Electron affinity, minimum direct gap and ionisation energy across films that contain sulfur

What follows is a table of 6 films that contain sulfur. The electron affinity, minimum direct gap and ionisation energy in it were calculated at the LAK level with VASP 6.6.1. Before these calculations, the structures had been relaxed with a different method, r2SCAN.

```
crystal         crystal structure    film  electron affinity (eV)  minimum direct gap (eV)  ionisation energy (eV)
Li2GePbS4(100)              I-42m  16.2 Å                   4.272                    2.447                   6.615
HgS(110)              zinc blende  16.6 Å                   5.156                    0.679                   5.835
Li2S(11-20)              P6_3/mmc   5.8 Å                   1.981                    3.357                   5.338
Zn2BeTeS2(010)               Imm2   7.8 Å                   2.921                    2.149                   4.977
ZnS(10-10)                 P6_3mc  10.9 Å                   3.779                    1.662                   5.441
MgHg2S3(11-20)               P3m1   6.2 Å                   4.188                    1.867                   6.055
```

The electron affinity ranges from 1.981 eV for Li2S(11-20) up to 5.156 eV for HgS(110). As a rough rule, crystals with a larger electron affinity here also tend to have a higher ionisation energy, though not in every case. Compare HgS(110) with Li2GePbS4(100). Although HgS(110) has the larger electron affinity, 5.156 eV against 4.272 eV, its ionisation energy of 5.835 eV is lower than that of Li2GePbS4(100), 6.615 eV.